# Fermi velocity, density of states near the Fermi level and mean nearest-neighbour distance for crystals that contain copper

Listed: 13 crystals that contain copper, with their Fermi velocity, density of states near the Fermi level and mean nearest-neighbour distance from r2SCAN calculations in VASP 6.6.1.

| crystal | structure | mean Fermi velocity (×10⁵ m/s) | DOS within 0.2 eV of the Fermi level (states/eV per atom) | mean nearest-neighbour distance (Å) |
|---|---|---|---|---|
| Cu2AsCl | P3m1 | 4.64 | 0.41 | 2.368 |
| Ga2Cu | CdI2 type | 11.39 | 0.25 | 2.544 |
| FeCu3 | Cu3Au type | 2.44 | 1.14 | 2.559 |
| CuIr | Cmmm | 3.95 | 1.03 | 2.573 |
| GaCuRe2 | P4/mmm | 4.98 | 0.69 | 2.583 |
| NiCuSb2 | P-3m1 | 7.72 | 0.36 | 2.584 |
| CuIrMo2 | P4mm | 2.34 | 1.17 | 2.636 |
| CuIr | WC type | 3.08 | 1.13 | 2.643 |
| HfAlCu2 | Heusler | 8.28 | 0.28 | 2.664 |
| CuPbS2 | P4/mmm | 5.04 | 0.55 | 2.665 |
| CuBi | NiAs type | 9.09 | 0.39 | 2.705 |
| TiTaCu2 | P-6m2 | 2.83 | 0.97 | 2.746 |
| CdCu2Pb | Heusler | 11.86 | 0.29 | 2.865 |

Fermi velocity: maximum 11.86 ×10⁵ m/s (CdCu2Pb), minimum 2.34 ×10⁵ m/s (CuIrMo2). The Fermi velocity tends to be lower where the density of states near the Fermi level is higher. An exception: the density of states near the Fermi level of CuIr (Cmmm) is higher than that of TiTaCu2 (1.03 states/eV per atom against 0.97 states/eV per atom), but its Fermi velocity is higher (3.95 ×10⁵ m/s against 2.83 ×10⁵ m/s).